# Point defects in crystals that contain germanium: defect formation energy and outward shift of the neighbours

For 9 point defects in crystals that contain germanium, the defect formation energy and outward shift of the neighbours were calculated in UPET 0.3.1 at the PET-MAD-S 1.6 level and are listed in the table.

```json
[
  {"crystal": "Si3Ge3Sn2", "crystal structure": "Cm", "defect": "Ge-on-Sn antisite (next to 2 Ge, 1 Si and 1 Sn), cell of 32 atoms", "defect formation energy (eV)": -0.17, "mean outward shift of neighbours (Å)": -0.13},
  {"crystal": "Si7GeSn2", "crystal structure": "Imm2", "defect": "Ge-on-Si antisite (site 4 of 7), cell of 30 atoms", "defect formation energy (eV)": -0.04, "mean outward shift of neighbours (Å)": 0.04},
  {"crystal": "Si2GeC", "crystal structure": "Pmm2", "defect": "Ge vacancy, cell of 31 atoms", "defect formation energy (eV)": 0.34, "mean outward shift of neighbours (Å)": -0.03},
  {"crystal": "Si3Ge2C", "crystal structure": "I-4m2", "defect": "C-on-Si antisite (next to 4 Ge), cell of 30 atoms", "defect formation energy (eV)": 1.27, "mean outward shift of neighbours (Å)": -0.27},
  {"crystal": "Ge7Sn", "crystal structure": "R3m", "defect": "Ge vacancy (site 1 of 7), cell of 31 atoms", "defect formation energy (eV)": 1.28, "mean outward shift of neighbours (Å)": -0.40},
  {"crystal": "Pd6Si2Ge", "crystal structure": "P-62m", "defect": "Pd vacancy (4-fold site), cell of 26 atoms", "defect formation energy (eV)": 1.32, "mean outward shift of neighbours (Å)": -0.11},
  {"crystal": "Ge4Sn", "crystal structure": "Imm2", "defect": "Sn vacancy, cell of 29 atoms", "defect formation energy (eV)": 2.68, "mean outward shift of neighbours (Å)": -0.46},
  {"crystal": "Si6GeSn3C2", "crystal structure": "P3", "defect": "Si vacancy (site 2 of 2), cell of 35 atoms", "defect formation energy (eV)": 2.99, "mean outward shift of neighbours (Å)": 0.43},
  {"crystal": "Si4Ge3Sn", "crystal structure": "Pmm2", "defect": "Si vacancy (site 3 of 4), cell of 31 atoms", "defect formation energy (eV)": 3.20, "mean outward shift of neighbours (Å)": -0.22}
]
```

Knowing the outward shift of the neighbours of a crystal in this table says little about its defect formation energy.

Defect energies are given for neutral defects, with atoms exchanged with the pure elements.